The following table gives calculated values for the electron affinity and minimum direct gap of 10 films that contain beryllium. All values come from PBE calculations performed in GPAW 26.7.0. The crystal structures used in these calculations had previously been relaxed with PBEsol.

| crystal | crystal structure | film | electron affinity (eV) | minimum direct gap (eV) |
|---|---|---|---|---|
| BeGeAs2(11-20) | P3m1 | 9.5 Å | 4.47 | 0.709 |
| Mg2BeSi3N6(110) | – | 10 Å, Be at the surface | 3.46 | 2.863 |
| ZnBeS2(11-20) | R3m | 9.0 Å | 3.48 | 3.122 |
| BeO(10-10) | wurtzite | 9.3 Å | 0.35 | 6.536 |
| BeTe(110) | zinc blende | 5.9 Å | 4.29 | 1.802 |
| Mg4Be2Ge3(111) | – | 11 Å, Be at the surface | 4.53 | 0.581 |
| LiBeBO3(010) | P-1 | 7.9 Å | 1.15 | 4.696 |
| MgBeO2(11-20) | P3m1 | 7.5 Å | 1.87 | 3.458 |
| BeSnP2(110) | I-42d | 5.7 Å | 4.96 | 0.579 |
| BeCdSeS(11-20) | R3m | 7.7 Å | 3.71 | 2.323 |

The extremes of the minimum direct gap in this set are BeO(10-10), at 6.536 eV, and BeSnP2(110), at 0.579 eV, the former being the largest and the latter the smallest. A larger electron affinity is usually accompanied by a smaller minimum direct gap in this table.

Not every crystal fits. ZnBeS2(11-20) has a larger electron affinity than Mg2BeSi3N6(110) (3.48 eV against 3.46 eV), but a larger minimum direct gap (3.122 eV against 2.863 eV). For the 3 crystals that contain oxygen, the minimum direct gap averages 4.897 eV. The other crystals have a mean value of 1.711 eV.